For 18 antimony vacancies, the table gives the maximum shift of a host atom, outward shift of the neighbours and defect formation energy that UPET 0.3.1 yields at the PET-OMat-S level.

| crystal | crystal structure | defect | max. shift of a host atom (Å) | mean outward shift of neighbours (Å) | defect formation energy (eV) |
|---|---|---|---|---|---|
| NaSbO3 | Fd-3m | Sb vacancy, cell of 39 atoms | 0.602 | 0.29 | 12.99 |
| MnNiSb | half-Heusler | Sb vacancy, cell of 23 atoms | 0.071 | 0.04 | 3.69 |
| Al6InSb7 | R3m | Sb vacancy (site 1 of 7), cell of 41 atoms | 0.715 | -0.28 | 3.26 |
| Al6Sb5As | Pm | Sb vacancy (site 4 of 5), cell of 23 atoms | 0.765 | -0.20 | 3.14 |
| CaCuSb | P6_3/mmc | Sb vacancy, cell of 23 atoms | 0.117 | -0.12 | 3.14 |
| GaSb | zinc blende | Sb vacancy, cell of 31 atoms | 0.285 | -0.28 | 2.68 |
| AlIn6Sb7 | R3 | Sb vacancy (site 3 of 3), cell of 41 atoms | 0.473 | -0.24 | 2.33 |
| AlGaInSb3 | Cm | Sb vacancy (next to 1 Al, 1 Ga and 2 In), cell of 35 atoms | 0.678 | -0.09 | 2.21 |
| Ga3SbAs2 | P3m1 | Sb vacancy (site 1 of 2), cell of 47 atoms | 0.488 | -0.26 | 2.21 |
| AlGaIn2Sb4 | P-4m2 | Sb vacancy (next to 2 Ga and 2 In), cell of 31 atoms | 0.651 | -0.18 | 2.18 |
| Zr2Sb | I4/mmm | Sb vacancy, cell of 29 atoms | 0.201 | -0.06 | 2.14 |
| Al2Ga2In3Sb7 | R3m | Sb vacancy (site 5 of 7), cell of 41 atoms | 0.669 | -0.35 | 2.01 |
| In4Sb3As | P-43m | Sb vacancy, cell of 31 atoms | 0.292 | -0.28 | 1.99 |
| Sb6Te8Se | Cm | Sb vacancy (site 1 of 6), cell of 29 atoms | 0.210 | 0.01 | 1.77 |
| BiSbTe2Se | – | Sb vacancy, sheet, cell of 34 atoms | 0.091 | 0.04 | 1.75 |
| Sb4Te3S3 | – | Sb vacancy (next to 4 S and 2 Te), sheet, cell of 19 atoms | 0.597 | 0.00 | 1.64 |
| Pd2BiSb | P-6m2 | Sb vacancy, cell of 31 atoms | 0.156 | 0.15 | 1.53 |
| BiSbTe3 | – | Sb vacancy, sheet, cell of 19 atoms | 0.898 | 0.22 | 1.35 |

We find no clear link between the defect formation energy and the outward shift of the neighbours in this set. Of all entries, the Sb vacancy in NaSbO3 has the highest defect formation energy, at 12.99 eV, and the Sb vacancy in BiSbTe3 has the lowest, at 1.35 eV. Defect energies refer to neutral defects, with atoms exchanged with the pure elements.